Calculated density of states near the Fermi level and mean nearest-neighbour distance of crystals of space group P-3m1 that contain silicon

Listed in this table are 10 crystals of space group P-3m1 that contain silicon, together with their density of states near the Fermi level and mean nearest-neighbour distance. All values were calculated with PBEsol using GPAW.

| crystal | DOS within 0.2 eV of the Fermi level (states/eV per atom) | mean nearest-neighbour distance (Å) |
|---|---|---|
| NbSiC2 | 0.19 | 2.01 |
| VCo2Si6 | 0.39 | 2.30 |
| Ni2RuSi6 | 0.26 | 2.35 |
| Cs2SiPbO4 | 0.50 | 2.40 |
| SiSn | 0.29 | 2.53 |
| CaAl2Si2 | 0.15 | 2.60 |
| BaSi2 | 0.38 | 2.70 |
| Y3Si2Cl | 0.34 | 2.82 |
| Y3Si2Br | 0.33 | 2.84 |
| Y3Si2I | 0.33 | 2.88 |

The largest mean nearest-neighbour distance in the table belongs to Y3Si2I (2.88 Å). The smallest is that of NbSiC2 (2.01 Å). The mean nearest-neighbour distance and the density of states near the Fermi level do not appear to be related in any systematic way here. A steady rise in the mean nearest-neighbour distance is seen as one element moves down its group: Y3Si2Cl 2.82 Å, Y3Si2Br 2.84 Å, Y3Si2I 2.88 Å.